# Table of volume per atom, band gap and density for crystals that contain nitrogen

The table below lists the volume per atom, band gap and density of 13 crystals that contain nitrogen, which I calculated with rVV10 in the unnamed code. Note on the mean atomic mass: it follows from the formula and does not depend on the calculations.

<table>
<tr><th>crystal</th><th>structure</th><th>volume per atom (Å³)</th><th>band gap (eV)</th><th>density (g/cm³)</th><th>mean atomic mass (u)</th></tr>
<tr><td>Ti2N</td><td>rutile</td><td>12.576</td><td>0.0</td><td>4.8</td><td>36.6</td></tr>
<tr><td>B4SbN3</td><td>C2/m</td><td>13.055</td><td>0.0</td><td>3.3</td><td>25.9</td></tr>
<tr><td>Ga2InN3</td><td>Fmm2</td><td>14.903</td><td>0.0</td><td>5.5</td><td>49.4</td></tr>
<tr><td>TiNbN2</td><td>P4/mmm</td><td>10.486</td><td>0.0</td><td>6.7</td><td>42.2</td></tr>
<tr><td>ScB2N3</td><td>C2/m</td><td>9.146</td><td>0.0</td><td>3.3</td><td>18.1</td></tr>
<tr><td>H12C22SN2O2</td><td>P-1</td><td>9.917</td><td>1.0</td><td>1.6</td><td>9.4</td></tr>
<tr><td>PdN2O6</td><td>P2_1/c</td><td>12.299</td><td>1.4</td><td>3.5</td><td>25.6</td></tr>
<tr><td>HgH14C14N2Cl2O</td><td>P-1</td><td>10.927</td><td>1.9</td><td>2.2</td><td>14.6</td></tr>
<tr><td>SiPb2N2Cl2</td><td>C2/m</td><td>22.308</td><td>2.1</td><td>5.8</td><td>77.3</td></tr>
<tr><td>AsNF2</td><td>Cmc2_1</td><td>15.162</td><td>2.5</td><td>3.5</td><td>31.7</td></tr>
<tr><td>AlBN2</td><td>C2/m</td><td>11.493</td><td>2.8</td><td>2.4</td><td>16.5</td></tr>
<tr><td>H4CSN2</td><td>P2_12_12</td><td>10.658</td><td>2.9</td><td>1.5</td><td>9.5</td></tr>
<tr><td>H4CN2O</td><td>P2_1/c</td><td>8.861</td><td>4.4</td><td>1.4</td><td>7.5</td></tr>
</table>

- The mean atomic mass and the volume per atom mostly rise together in this table: a higher mean atomic mass usually goes with a larger volume per atom.
- The tendency does not hold for TiNbN2 and PdN2O6. The mean atomic mass of TiNbN2 is higher (42.2 u, against 25.6 u for PdN2O6). Its volume per atom is smaller (10.486 Å³, against 12.299 Å³).
- Of the crystals in the table, SiPb2N2Cl2 has the largest volume per atom (22.308 Å³) and H4CN2O the smallest (8.861 Å³).
- The mean volume per atom is 10.091 Å³ among the 4 crystals that contain carbon and 13.492 Å³ among the others.